## Calculated shear modulus, mean nearest-neighbour distance and transverse speed of sound for crystals of space group Pm that contain nickel

The table below lists the shear modulus, mean nearest-neighbour distance and transverse speed of sound of 10 crystals of space group Pm that contain nickel, all calculated with PET-OMat-S in UPET.

```
crystal      shear modulus (GPa)  mean nearest-neighbour distance (Å)  transverse speed of sound (km/s)
FeNiP                       78.6                               2.2217                               3.3
Ni6PtIrSi8                  70.2                               2.3159                               3.0
Ni2IrSi2Ge                  69.5                               2.3907                               2.7
Co2NiPtGe4                  57.5                               2.3916                               2.4
Fe2Ni3Pd3                   55.2                               2.5436                               2.4
ZrNbNi2                     46.5                               2.5993                               2.4
NiPd3Pt2Si3                 44.9                               2.4183                               2.0
Ni4Pd3Si                    40.2                               2.4282                               2.1
HfNiIr2Si4                  38.9                               2.3860                               2.0
HfNiPt2Si4                  34.5                               2.4401                               1.9
```

The transverse speed of sound ranges from 1.9 km/s for HfNiPt2Si4 to 3.3 km/s for FeNiP. Crystals with a higher transverse speed of sound mostly have a higher shear modulus as well, although this is a tendency rather than a strict rule. Compare Ni4Pd3Si with NiPd3Pt2Si3. Although Ni4Pd3Si has the higher transverse speed of sound of the two (2.1 km/s against 2.0 km/s), its shear modulus of 40.2 GPa is lower than the 44.9 GPa of NiPd3Pt2Si3.